**Films that contain aluminium: ionisation energy, electron affinity and band gap**

Here you will find 9 films that contain aluminium, each with its ionisation energy, electron affinity and band gap as calculated in GPAW 26.7.0 at the PBE0@PBE level. The crystal structures were relaxed with PBEsol before these calculations.

<table>
<tr><th>crystal</th><th>crystal structure</th><th>film</th><th>ionisation energy (eV)</th><th>electron affinity (eV)</th><th>band gap (eV)</th></tr>
<tr><td>AlP(10-10)</td><td>wurtzite</td><td>10.0 Å</td><td>6.54</td><td>3.3</td><td>3.2</td></tr>
<tr><td>AlInAs2(11-20)</td><td>R3m</td><td>10.4 Å</td><td>5.81</td><td>3.8</td><td>2.0</td></tr>
<tr><td>Al2GaP3(11-20)</td><td>P3m1</td><td>7.7 Å</td><td>6.43</td><td>3.8</td><td>2.6</td></tr>
<tr><td>AlInAsP(010)</td><td>Pm</td><td>10.2 Å</td><td>5.97</td><td>3.9</td><td>2.1</td></tr>
<tr><td>Al2AsP(11-20)</td><td>R3m</td><td>9.9 Å</td><td>6.28</td><td>4.2</td><td>2.1</td></tr>
<tr><td>Al2GaAs3(11-20)</td><td>P3m1</td><td>8.0 Å</td><td>6.00</td><td>3.6</td><td>2.4</td></tr>
<tr><td>Al2S3(0001)</td><td>R-3c</td><td>8.2 Å</td><td>8.04</td><td>3.9</td><td>4.1</td></tr>
<tr><td>Al2InAsP2(11-20)</td><td>P3m1</td><td>8.0 Å</td><td>6.27</td><td>3.6</td><td>2.7</td></tr>
<tr><td>Al3AsP2(010)</td><td>Imm2</td><td>5.9 Å</td><td>6.16</td><td>4.7</td><td>1.4</td></tr>
</table>

Al2S3(0001) has the largest band gap in the table, at 4.1 eV, and Al3AsP2(010) the smallest, at 1.4 eV. As a rule, the ionisation energy and the band gap go up together here, though not in every case. It does not hold for Al3AsP2(010) and AlInAsP(010). Here the crystal with the higher ionisation energy, Al3AsP2(010) (6.16 eV against 5.97 eV), is also the one whose band gap is smaller (1.4 eV against 2.1 eV). On average, the band gap comes to 2.1 eV for the 6 crystals that contain arsenic and to 3.3 eV for the remaining ones.